The table holds 8 crystals of 5 elements. It lists their density and minimum optical phonon frequency. SevenNet was used to compute these with SevenNet-l3i5. The mean atomic mass is not a calculated result. It follows from the formula.

```
crystal       structure  density (g/cm³)  mean atomic mass (u)  min. optical phonon at Γ (cm⁻¹)
BaLiScTeO6        F-43m              5.4                  41.3                           -304.1
NaZnCO3F          P-6m2              3.4                  23.9                           -272.7
BaMgHfTiO6         Pmmm              6.1                  48.4                           -258.5
LiYZrHfO6           I-4              5.8                  46.2                           -245.7
LaYScAlO6           I-4              5.5                  39.6                           -173.9
SrCaCrBiSe6       F-43m              5.0                  86.2                           -137.8
ZrHfNb2WN5         Imm2             10.4                  70.9                            -95.0
ZnAu2GeSe2S2       Fmm2              6.6                  94.3                            -40.8
```

The minimum optical phonon frequency mostly grows with the mean atomic mass. A few crystals may break this pattern. BaMgHfTiO6 and LaYScAlO6 go against this tendency. BaMgHfTiO6 has the higher mean atomic mass, 48.4 u against 39.6 u. Yet its minimum optical phonon frequency is lower, -258.5 cm⁻¹ against -173.9 cm⁻¹. Consider the 5 crystals that contain oxygen. On average their minimum optical phonon frequency is -251.0 cm⁻¹. The other crystals average -91.2 cm⁻¹. ZnAu2GeSe2S2 has the highest minimum optical phonon frequency in the table, at -40.8 cm⁻¹. BaLiScTeO6 has the lowest, at -304.1 cm⁻¹.

In the phonon table, imaginary frequencies appear with a minus sign. Where one appears, the structure is not stable in this form.